## Crystals of space group I-42m that contain selenium: lattice parameter a and birefringence

The table collects PBEsol results from VASP for the lattice parameter a and birefringence of 6 crystals of space group I-42m that contain selenium.

| crystal | a (Å) | birefringence, extraordinary less ordinary index |
|---|---|---|
| MgAl2Se4 | 5.434 | -0.088 |
| NaMg2AlSe4 | 6.294 | 0.022 |
| Mg4TeSe2S | 6.004 | 0.007 |
| Mg2AlAgSe4 | 5.942 | -0.062 |
| LiMg2AlSe4 | 5.912 | 0.027 |
| BaNa2SiSe4 | 7.414 | 0.064 |

In most cases, the crystal with the higher birefringence also has the larger lattice parameter a. LiMg2AlSe4 departs from this trend: its birefringence is higher than that of Mg4TeSe2S (0.027 against 0.007), yet its lattice parameter a is smaller (5.912 Å against 6.004 Å). With 0.064, BaNa2SiSe4 tops the table in birefringence, and MgAl2Se4 comes last with -0.088.